Calculations with PBEsol, run in the unnamed code, supply the maximum zone-centre phonon frequency without LO shift and elastic constant C12 of the 12 crystals that contain hafnium in the table. The mean atomic mass in the table follows from the formula and not from the calculations.

| crystal | structure | mean atomic mass (u) | max. phonon at Γ, no LO shift (cm⁻¹) | C12 (GPa) |
|---|---|---|---|---|
| HfZnCu2Se4 | I-4 | 86 | 236 | 61.8 |
| HfGeSe4 | I4_1/a | 95 | 248 | 66.5 |
| HfTi3Ge2 | I4mm | 78 | 325 | 131.4 |
| HfNbSi | P3m1 | 100 | 408 | 84.8 |
| ZrHf3N4 | I4/mmm | 85 | 525 | 116.5 |
| HfCu2Si2 | I4/mmm | 72 | 541 | 121.2 |
| Zr3HfCN3 | Pm-3m | 63 | 556 | 108.8 |
| ZrHfO4 | P-4m2 | 56 | 649 | 232.1 |
| HfNb2VN4 | P-6m2 | 59 | 671 | 183.3 |
| HfV2C3 | P-3m1 | 53 | 679 | 159.0 |
| HfNbVN3 | I4mm | 61 | 703 | 280.2 |
| NaHf2BiO6 | R3 | 68 | 782 | 95.0 |

At the top of the range in elastic constant C12 stands HfNbVN3 with 280.2 GPa. At the bottom stands HfZnCu2Se4 with 61.8 GPa. On the whole, the mean atomic mass falls as the elastic constant C12 rises: where the elastic constant C12 is higher, the mean atomic mass is mostly lower.

One exception involves HfTi3Ge2 and Zr3HfCN3. Although HfTi3Ge2 has the higher elastic constant C12, with 131.4 GPa against 108.8 GPa, its mean atomic mass of 78 u is higher than that of Zr3HfCN3, 63 u. A mean elastic constant C12 of 207.5 GPa characterizes the 3 crystals that contain vanadium, while the remaining crystals average 113.1 GPa.